Table of transverse speed of sound and density for crystals of space group Cmmm

The table lists transverse speed of sound and density for 7 crystals of space group Cmmm, calculated with PBEsol in the unnamed code.

| crystal | transverse speed of sound (km/s) | density (g/cm³) |
|---|---|---|
| ThLaPt4Si4 | 2.00 | 11.8 |
| LaWO4 | 2.57 | 7.5 |
| ZrTi2N | 4.02 | 5.7 |
| ScWO4 | 3.54 | 7.0 |
| ZrTi2C | 3.50 | 5.4 |
| Sc4AlInN6 | 5.38 | 5.1 |
| LuWO4 | 2.84 | 9.4 |

Crystals with a higher transverse speed of sound mostly have a lower density, with some exceptions. ZrTi2N and ZrTi2C go against this: ZrTi2N has the higher transverse speed of sound (4.02 km/s against 3.50 km/s) but the higher density (5.7 g/cm³ against 5.4 g/cm³). Of all entries, Sc4AlInN6 has the highest transverse speed of sound, 5.38 km/s, and ThLaPt4Si4 the lowest transverse speed of sound, 2.00 km/s.